Calculated band gap, effective hole mass and effective electron mass of crystals that contain aluminium

For this exercise we took 8 crystals that contain aluminium and calculated their band gap, effective hole mass and effective electron mass with PBE+D2, using Quantum ESPRESSO. The results are in the table. All structures had been relaxed with PBEsol before we ran the calculations described here. Unlike the other columns, the mean atomic mass needed no calculation. We worked it out from the formula.

| crystal | band gap (eV) | mean atomic mass (u) | hole mass (mₑ) | electron mass (mₑ) |
|---|---|---|---|---|
| Al2GaInO6 (P-3m1) | 2.737 | 33.45 | 1.5 | 0.3 |
| Al3GaO6 (R3) | 4.868 | 24.67 | 1.8 | 0.4 |
| Al2SbAs (P3m1) | 0.323 | 62.66 | 0.2 | 0.1 |
| AlInS3 (R32) | 1.558 | 47.60 | 0.7 | 0.1 |
| Al2GaInS6 (P-3m1) | 0.976 | 43.09 | 0.3 | 0.5 |
| AlGa2Sb2P (I-4m2) | 0.498 | 73.49 | 0.1 | 0.2 |
| AlGa2As2P (I-4m2) | 1.335 | 57.87 | 0.2 | 0.1 |
| AlGaIn2S6 (R3) | 0.991 | 51.87 | 0.7 | 0.1 |

Looking down the band gap column, we found the largest value for Al3GaO6 (4.868 eV) and the smallest for Al2SbAs (0.323 eV). Next we compared the band gap with the effective hole mass. Crystals with a larger band gap mostly had a larger effective hole mass as well, though not in every case. The trend breaks for AlGa2As2P and Al2GaInS6. Although the band gap of AlGa2As2P is larger (1.335 eV, compared with 0.976 eV for Al2GaInS6), the effective hole mass of AlGa2As2P is smaller (0.2 mₑ, compared with 0.3 mₑ).